### Net spin moment per atom, electron affinity and ionisation energy for a set of single layers that contain sulfur

The table lists the net spin moment per atom, electron affinity and ionisation energy of 7 single layers that contain sulfur, all calculated with PBE in VASP.

| crystal | net moment per atom (μB) | electron affinity (eV) | ionisation energy (eV) |
|---|---|---|---|
| MnPtS4 | 0.50 | 5.485 | 6.171 |
| MnBi2S4 | 0.71 | 4.757 | 5.646 |
| MnPtSe2S2 | 0.50 | 5.205 | 5.631 |
| MnNiP2S6 | 0.70 | 5.114 | 5.303 |
| FeAu2SiS4 | 0.50 | 4.686 | 4.959 |
| Re2WS6 | 0.14 | 4.292 | 4.667 |
| MgTiP2S6 | 0.19 | 4.387 | 4.415 |

In most cases, a higher ionisation energy went with a larger net spin moment per atom. MnPtS4 and MnNiP2S6 went against this. With an ionisation energy of 6.171 eV, MnPtS4 exceeded MnNiP2S6, at 5.303 eV, yet the net spin moment per atom of MnPtS4 was 0.50 μB and thus smaller than the 0.70 μB of MnNiP2S6.